Table of mean nearest-neighbour distance, net spin moment per atom and work function for films that contain iron

Calculations with PBEsol in VASP 6.6.1 gave the mean nearest-neighbour distance, net spin moment per atom and work function of 11 films that contain iron, which the table reports.

| crystal | crystal structure | film | mean nearest-neighbour distance (Å) | net moment per atom (μB) | work function (eV) |
|---|---|---|---|---|---|
| ScTaFeRu(110) | P4mm | 8.7 Å | 2.548 | 0.11 | 4.39 |
| ScTiFe2Sb2(110) | – | 8 Å, Sc at the surface | 2.476 | 0.11 | 3.72 |
| V2FeRu(110) | P4/mmm | 8.3 Å | 2.415 | 0.11 | 4.74 |
| Fe2Sb3As(010) | – | 13 Å, As at the surface | 2.433 | 0.19 | 4.62 |
| Fe2TeSe(100) | Pmmn | 3.9 Å | 2.381 | 0.53 | 4.49 |
| FeBiI(100) | Pmn2_1 | 3.7 Å | 2.500 | 0.69 | 4.17 |
| FePd3(111) | Cu3Au type | 6.6 Å | 2.646 | 1.04 | 5.12 |
| AlFe3(110) | Fm-3m | 8.0 Å | 2.411 | 1.59 | 4.82 |
| FeCoPt(100) | Imm2 | 3.9 Å | 2.404 | 1.77 | 4.79 |
| FeCo(010) | Cmme | 7.9 Å | 2.375 | 2.18 | 4.99 |
| Fe3Pt(111) | Cu3Au type | 6.4 Å | 2.574 | 2.21 | 5.02 |

Across the table, the work function mostly increases with the net spin moment per atom. FeBiI(100) and V2FeRu(110) depart from this tendency. The net spin moment per atom of FeBiI(100) is larger (0.69 μB against 0.11 μB), but its work function is smaller (4.17 eV against 4.74 eV).